Calculated change in volume per atom, distance to the site's neighbours and substitution energy of lead-doped crystals

For 15 lead-doped crystals we compute the change in volume per atom, distance to the site's neighbours and substitution energy with PET-MAD-S 1.6+D3(BJ), using UPET, and collect the results in the table below.

```
crystal,crystal structure,defect,change in volume (%),mean distance to neighbours (Å),substitution energy (eV)
CuAuO,Cmme,"Pb-doped, cell of 24 atoms",2.92,2.39,-1.05
SbI3,R-3,"Pb-doped, cell of 32 atoms",1.63,3.18,-0.90
As2Te3,C2/m,"Pb-doped, cell of 30 atoms",2.30,3.11,-0.58
Bi2Sb2Te5Se,P-1,"Pb-doped, cell of 30 atoms",-0.02,3.15,-0.28
Cu3PSe4,Pmn2_1,"Pb-doped, cell of 32 atoms",3.86,2.90,0.46
RuSb2,Pnnm,"Pb-doped, cell of 24 atoms",0.58,2.91,0.86
Al3GaSb3As,R3m,"Pb-doped, cell of 32 atoms",1.92,2.85,1.02
GaSb,zinc blende,"Pb-doped, cell of 32 atoms",2.26,2.88,1.10
GaCuTe2,I-42d,"Pb-doped, cell of 32 atoms",2.60,2.95,1.16
Ga5SbAs4,R3m,"Pb-doped, cell of 30 atoms",2.78,2.69,1.57
Al8Se7S,Cm,"Pb-doped, cell of 32 atoms",0.80,2.73,1.61
Ga3AgAs2Se2,P-4m2,"Pb-doped, cell of 32 atoms",2.48,2.76,1.61
Sr2HfSnO6,I4/m,"Pb-doped, cell of 40 atoms",1.34,2.13,3.16
ScAl3C3,P6_3/mmc,"Pb-doped, cell of 56 atoms",1.94,2.23,4.05
Sc3AlN4,R-3m,"Pb-doped, cell of 32 atoms",2.13,2.29,7.40
```

Among these crystals, Pb-doped Sc3AlN4 has the highest substitution energy, 7.40 eV, and Pb-doped CuAuO the lowest, -1.05 eV. On the whole, the substitution energy falls as the distance to the site's neighbours rises, although the trend admits exceptions. Compare Pb-doped GaCuTe2 with Pb-doped CuAuO. The distance to the site's neighbours of Pb-doped GaCuTe2 is larger (2.95 Å against 2.39 Å), while its substitution energy is higher (1.16 eV against -1.05 eV).

The calculations treat the defects as neutral and take the pure elements as the source and sink of the exchanged atoms.